Below are elastic constant C11, elastic constant C44 and band gap for 7 crystals that contain potassium. All numbers come from PBEsol calculations run in VASP.

```
crystal                    C11 (GPa)  C44 (GPa)  band gap (eV)
KNaCl2 (P4/mmm)                35.78        8.0           4.68
K3Cu3Sb2 (R-3m)                38.69       14.8           1.16
K4SnO4 (P-43m)                 45.11        1.1           2.55
K2ZnH4 (I4/mmm)                51.73       14.2           1.18
KZrPBr2 (P-6m2)                56.05       16.5           0.28
KYMgN2 (P-4m2)                102.16        2.8           1.09
KTaSe3 (cubic perovskite)     151.29       23.9           0.00
```

The band gap ranges from 0.00 eV for KTaSe3 to 4.68 eV for KNaCl2. A higher elastic constant C11 tends to come with a smaller band gap in this set. K4SnO4 and K3Cu3Sb2 go against this: K4SnO4 has the higher elastic constant C11 (45.11 GPa against 38.69 GPa), yet its band gap is larger, 2.55 eV against 1.16 eV.

With PBEsol, calculated band gaps usually come out smaller than measured values.